**Calculated mean nearest-neighbour distance and surface energy for films with (100) faces**

This table holds mean nearest-neighbour distance and surface energy of 7 films with (100) faces. Each value is a PBEsol result from VASP.

```
crystal          crystal structure   film  mean nearest-neighbour distance (Å)  surface energy (J/m²)
K5Sr2Bi3(100)               I4/mmm  8.6 Å                               3.4802                  0.356
MgZn3CdSe5(100)               Imm2  8.2 Å                               2.4391                  0.395
Mg3TeSeS(100)                 Imm2  8.5 Å                               2.5064                  0.447
BaSrBi(100)                   Imm2  7.7 Å                               3.4643                  0.458
InBi(100)                   P4/nmm  7.3 Å                               3.2390                  0.467
AlGa4As4P(100)               I-4m2  4.0 Å                               2.3691                  0.608
TaWN2(100)                    Imm2  7.2 Å                               2.1169                  2.650
```

The mean nearest-neighbour distance ranges from 2.1169 Å for TaWN2(100) to 3.4802 Å for K5Sr2Bi3(100). Surface energy and mean nearest-neighbour distance tend to move in opposite directions. A higher surface energy usually comes with a smaller mean nearest-neighbour distance. The tendency does not always hold. For BaSrBi(100), the surface energy is higher than for MgZn3CdSe5(100) (0.458 J/m² against 0.395 J/m²), and still its mean nearest-neighbour distance is larger (3.4643 Å against 2.4391 Å).